### Table of band gap and effective electron mass for crystals of four elements

The table holds band gap and effective electron mass for 7 crystals of four elements. The values come from LDA calculations run in GPAW 26.7.0. Before these calculations, each structure was relaxed with r2SCAN.

```
crystal,structure,band gap (eV),electron mass (mₑ)
LaLuY2O6,Pm,3.843,1.137
Li2HfTeO6,R3,3.216,0.807
SrTi2PbO6,P4/mmm,1.853,0.610
Mg2GeSnO6,Cc,2.021,0.351
Al6SbAs3P2,Cm,1.034,0.209
Mg3HgSe2S2,Pmm2,1.265,0.172
ZnCd5SeS5,P2,0.829,0.092
```

The largest band gap in the table belongs to LaLuY2O6 (3.843 eV), the smallest to ZnCd5SeS5 (0.829 eV). Band gap and effective electron mass tend to rise together in this table.

An exception: Mg2GeSnO6, with band gap 2.021 eV, has an effective electron mass of 0.351 mₑ, while SrTi2PbO6, with band gap 1.853 eV, has 0.610 mₑ. So Mg2GeSnO6 has the larger band gap, but its effective electron mass is smaller. Mean band gap: 2.733 eV for the 4 crystals that contain oxygen, 1.043 eV for the rest.